### Calculated mean nearest-neighbour distance, surface energy and electron affinity for films with (100) faces

For 10 films with (100) faces, mean nearest-neighbour distance, surface energy and electron affinity were calculated with PBEsol, using VASP 6.6.1. The table gives the results.

| crystal | crystal structure | film | mean nearest-neighbour distance (Å) | surface energy (J/m²) | electron affinity (eV) |
|---|---|---|---|---|---|
| Li3AlGa2O6(100) | C2/m | 12.6 Å | 1.871 | 2.24 | 5.156 |
| InAlN2(100) | Pmn2_1 | 4.9 Å | 1.901 | 1.78 | 4.471 |
| SrHfO3(100) | I4/mcm | 11.4 Å | 2.109 | 1.32 | 2.168 |
| CdO(100) | P4_2/mnm | 9.2 Å | 2.119 | 0.55 | 5.281 |
| YSc4N5(100) | I4/m | 10.8 Å | 2.146 | 1.72 | 3.308 |
| Al3In2P5(100) | Imm2 | 6.0 Å | 2.385 | 0.91 | 4.979 |
| Zr4As4C(100) | I4/mmm | 4.6 Å | 2.416 | 0.68 | 3.786 |
| Zn5Te2Se3(100) | Imm2 | 8.2 Å | 2.439 | 0.35 | 3.638 |
| RbKS3(100) | Cmc2_1 | 7.4 Å | 2.503 | 0.26 | 2.903 |
| Sc2GeTe4(100) | I-4m2 | 8.7 Å | 2.790 | 0.36 | 4.217 |

Sorting by mean nearest-neighbour distance brings out an inverse trend. A larger mean nearest-neighbour distance generally means a lower surface energy. Against the trend, Al3In2P5(100) has a larger mean nearest-neighbour distance than CdO(100), 2.385 Å against 2.119 Å, and a surface energy that is higher, 0.91 J/m² against 0.55 J/m².

Compare CdO(100) (mean nearest-neighbour distance 2.119 Å, surface energy 0.55 J/m²) with YSc4N5(100) (mean nearest-neighbour distance 2.146 Å, surface energy 1.72 J/m²). Close in the first, clearly apart in the second. Sc2GeTe4(100) has the largest mean nearest-neighbour distance in the table, 2.790 Å. Li3AlGa2O6(100) has the smallest, 1.871 Å.